Calculated lattice parameter a and basal-plane lattice thermal conductivity at 300 K are given below for 11 crystals of space group P3m1 that contain phosphorus. All values were obtained with PET-MAD-S 1.6 using UPET.

| crystal | a (Å) | basal-plane lattice thermal conductivity at 300 K (W/(m K)) |
|---|---|---|
| AlInAsP | 4.081 | 38.30 |
| GaIn2P3 | 4.067 | 37.98 |
| Al2BAsP2 | 3.707 | 64.45 |
| Ga3SbAsP | 4.063 | 23.18 |
| B3SbAsP | 3.437 | 195.60 |
| AlGa2InP4 | 3.925 | 45.03 |
| Al2InAsP2 | 4.021 | 29.80 |
| In3SbAsP | 4.357 | 12.59 |
| Ga2InSb2P | 4.263 | 8.69 |
| Al3SbAsP | 4.075 | 36.48 |
| Al2GaInP4 | 3.932 | 44.38 |

Crystals with a higher basal-plane lattice thermal conductivity at 300 K generally have a smaller lattice parameter a, though not without exception. Compare AlInAsP and Ga3SbAsP: the basal-plane lattice thermal conductivity at 300 K is higher for AlInAsP (38.30 W/(m K) as opposed to 23.18 W/(m K)), yet the lattice parameter a of AlInAsP is larger, at 4.081 Å against 4.063 Å. B3SbAsP has the highest basal-plane lattice thermal conductivity at 300 K in the table, at 195.60 W/(m K), while Ga2InSb2P has the lowest, at 8.69 W/(m K).

Not all of these crystals need be possible to make. Calculations like these do not decide that, and some exist only on paper.